Values of maximum shift of a host atom and outward shift of the neighbours for a set of lithium vacancies

All values in the table come from PET-OMAD-S calculations in UPET, and they cover the maximum shift of a host atom and outward shift of the neighbours of 13 lithium vacancies.

```
crystal,crystal structure,defect,max. shift of a host atom (Å),mean outward shift of neighbours (Å)
Li2MgSi,P-43m,"Li vacancy (site 2 of 3), cell of 31 atoms",0.77,-0.377
Li3GaIn,R3m,"Li vacancy (next to 3 Ga, 4 In and 7 Li), cell of 34 atoms",0.63,-0.127
Li2In2Ag,R3m,"Li vacancy (8-fold site), cell of 34 atoms",0.53,-0.262
Li4Cd2SnPb,R-3m,"Li vacancy (14-fold site), cell of 31 atoms",0.22,-0.046
Li2GaRh,F-43m,"Li vacancy (next to 4 Ga and 4 Li), cell of 31 atoms",0.19,-0.134
Li2InAg,F-43m,"Li vacancy (next to 4 In and 4 Li), cell of 31 atoms",0.14,-0.111
NaLiSc2Te4,P4/mmm,"Li vacancy, cell of 31 atoms",0.10,-0.018
LiPt,WC type,"Li vacancy, cell of 35 atoms",0.10,-0.047
LiMg2Pt,Heusler,"Li vacancy, cell of 31 atoms",0.10,-0.097
LiPb,CsCl type,"Li vacancy, cell of 31 atoms",0.09,-0.094
Li,R-3m,"Li vacancy, +2% biaxial strain in the (111) plane, cell of 35 atoms",0.08,-0.043
CaLi2,cubic Laves,"Li vacancy, cell of 23 atoms",0.07,-0.066
LiAsSe2,C2/m,"Li vacancy, cell of 31 atoms",0.07,0.020
```

On the whole, the maximum shift of a host atom falls as the outward shift of the neighbours rises in this table. Compare the Li vacancy in Li4Cd2SnPb with the Li vacancy in LiMg2Pt. The outward shift of the neighbours of the Li vacancy in Li4Cd2SnPb is larger (−0.046 Å against −0.097 Å), and still its maximum shift of a host atom of 0.22 Å is larger than that of the Li vacancy in LiMg2Pt, which is 0.10 Å. The Li vacancy in NaLiSc2Te4 and the Li vacancy in CaLi2 are another exception: the Li vacancy in NaLiSc2Te4 has the larger outward shift of the neighbours (−0.018 Å against −0.066 Å), yet its maximum shift of a host atom is larger than that of the Li vacancy in CaLi2 (0.10 Å against 0.07 Å).